## Table of transverse speed of sound and minimum optical phonon frequency: crystals of space group P-43m that contain carbon

Here we compare 11 crystals of space group P-43m that contain carbon by their transverse speed of sound and minimum optical phonon frequency. The values are not measured but calculated, with PBE in VASP 6.6.1.

```
crystal  transverse speed of sound (km/s)  min. optical phonon at Γ (cm⁻¹)
SiC7                                 10.0                              526
GeC7                                  8.3                              396
Si3C5                                 8.2                              378
SnC7                                  6.1                              304
Ge3C5                                 5.6                              220
Si4GeC3                               5.5                              199
Ge5C3                                 4.1                              139
SiSn3C4                               4.0                              139
GeSn4C3                               3.0                               90
Sn5C3                                 2.4                               70
GePb4C3                               1.9                               55
```

There is a tendency for minimum optical phonon frequency and transverse speed of sound to go together: a higher minimum optical phonon frequency generally comes with a higher transverse speed of sound.